I used Quantum ESPRESSO 7.5 with PBEsol to calculate the effective electron mass, volume per atom and formation energy for 10 crystals of space group P2/m that contain oxygen. The table gives the values I obtained. The mean atomic mass in the table is not a result of my calculations. It follows directly from the formula of each crystal.

```
crystal      electron mass (mₑ)  volume per atom (Å³)  mean atomic mass (u)  formation energy (eV/atom)
LaScO3                    1.283                13.788                  46.4                      −3.429
LiAl10CuO16               0.379                 9.099                  21.3                      −2.852
Nb2O5                     0.653                13.732                  38.0                      −2.695
SiGe3O8                   0.284                 8.987                  31.2                      −2.003
ScInCu2O4                 0.676                13.084                  43.9                      −1.781
AlGaCu2O4                 0.566                10.422                  36.0                      −1.743
AlInCu2O4                 0.574                11.682                  41.6                      −1.592
GaInCu2O4                 0.485                12.189                  47.0                      −1.254
Zn2GaAgO4                 0.420                11.227                  46.5                      −1.223
PtSnO4                    3.429                11.438                  63.0                      −1.109
```

At the top of the range for effective electron mass is PtSnO4 with 3.429 mₑ, and at the bottom is SiGe3O8 with 0.284 mₑ. In general I found that a larger volume per atom goes together with a larger effective electron mass, but not in every case. An example that breaks the pattern is Nb2O5 compared with PtSnO4. Its volume per atom (13.732 Å³) is larger than that of PtSnO4 (11.438 Å³), and still its effective electron mass (0.653 mₑ) is smaller than the 3.429 mₑ of PtSnO4.